**Results for crystals that contain silver: band gap, density of states near the Fermi level, longitudinal speed of sound and elastic constant C44**

Using r2SCAN in VASP, we calculate the band gap, density of states near the Fermi level, longitudinal speed of sound and elastic constant C44 for each of 6 crystals that contain silver. The table shows the values.

| crystal | band gap (eV) | DOS within 0.2 eV of the Fermi level (states/eV per atom) | longitudinal speed of sound (km/s) | C44 (GPa) |
|---|---|---|---|---|
| MnAg3 (Cu3Au type) | 0.00 | 0.38 | 3.963 | 55 |
| LuAg (CsCl type) | 0.00 | 0.52 | 3.456 | 42 |
| MgAg (CsCl type) | 0.00 | 0.27 | 4.340 | 55 |
| InAg3 (P-6m2) | 0.00 | 0.24 | 3.445 | 28 |
| YAgGe (P-62m) | 0.00 | 0.10 | 4.806 | 65 |
| ScAg (CsCl type) | 0.00 | 0.72 | 4.659 | 48 |

Crystals with a higher elastic constant C44 mostly have a higher longitudinal speed of sound as well. MnAg3 and ScAg go against this tendency: MnAg3 has the higher elastic constant C44 (55 GPa against 48 GPa), yet its longitudinal speed of sound is lower, 3.963 km/s against 4.659 km/s. The longitudinal speed of sound ranges from 3.445 km/s for InAg3 to 4.806 km/s for YAgGe.